**Calculated densities of states near the Fermi level of crystals that contain nitrogen**

The table lists the densities of states near the Fermi level of 13 crystals that contain nitrogen, calculated with rev-vdW-DF2 in CP2K 2026.2. Geometries were taken from a preceding PBEsol relaxation. Mean atomic masses are derived from the formulae and do not result from the calculations.

| crystal | structure | mean atomic mass (u) | DOS within 0.2 eV of the Fermi level (states/eV per atom) |
|---|---|---|---|
| VWN2 | Imm2 | 65.7 | 0.51 |
| ZrTaNb2N4 | P-6m2 | 64.3 | 0.21 |
| TaN | WC type | 97.5 | 0.03 |
| Hf2NbC2N | I4mm | 81.3 | 0.28 |
| ZrHf3CN3 | Pm | 85.1 | 0.26 |
| Hf2TiN3 | Immm | 74.5 | 0.38 |
| Re3N | P-6m2 | 143.2 | 0.45 |
| ZrTiNbN3 | P3m1 | 45.7 | 0.39 |
| Ba3NaN | P6_3/mmc | 89.8 | 0.70 |
| ZrHfNb2N4 | P-6m2 | 63.9 | 0.36 |
| ZrHf2TiN4 | I4/mmm | 69.0 | 0.36 |
| ZrNbMo2N4 | P2/m | 54.0 | 0.32 |
| ZrHf2C2N | I4mm | 81.0 | 0.20 |

No correlation between density of states near the Fermi level and mean atomic mass can be identified from these values. The density of states near the Fermi level of Ba3NaN, 0.70 states/eV per atom, is the maximum of the set. The minimum, 0.03 states/eV per atom, belongs to TaN.